### Density of states near the Fermi level and maximum atomic spin moment of point defects in crystals that contain chromium

This table gathers calculated values of density of states near the Fermi level and maximum atomic spin moment for 6 point defects in crystals that contain chromium. The calculations used LDA and were run in CP2K. We used structures previously relaxed at the PBE level.

| crystal | crystal structure | defect | DOS within 0.4 eV of the Fermi level (states/eV per atom) | max. spin moment of an atom (μB) |
|---|---|---|---|---|
| TiCrN2 | P4/mmm | 25% Fe | 1.12 | 0.00 |
| CrNiAs | P-62m | Pb-doped, cell of 27 atoms | 1.49 | 0.00 |
| CrNiTe2 | P-3m1 | 16.7% Sb | 1.40 | 0.01 |
| CrSb2 | Pnnm | Se-doped, cell of 24 atoms | 0.45 | 3.34 |
| Cr5Te8 | P-3m1 | 10% V | 0.57 | 3.43 |
| Cr2TeSe | P-3m1 | Se-on-Te antisite, cell of 32 atoms | 0.54 | 4.18 |

Pb-doped CrNiAs shows the highest density of states near the Fermi level in the table, at 1.49 states/eV per atom, while Se-doped CrSb2 shows the lowest, at 0.45 states/eV per atom. Crystals with a higher density of states near the Fermi level tend to have a smaller maximum atomic spin moment. CrNiTe2 with 16.7% Sb and TiCrN2 with 25% Fe go against this trend: CrNiTe2 with 16.7% Sb has the higher density of states near the Fermi level of the two (1.40 states/eV per atom against 1.12 states/eV per atom), yet its maximum atomic spin moment is larger (0.01 μB against 0.00 μB).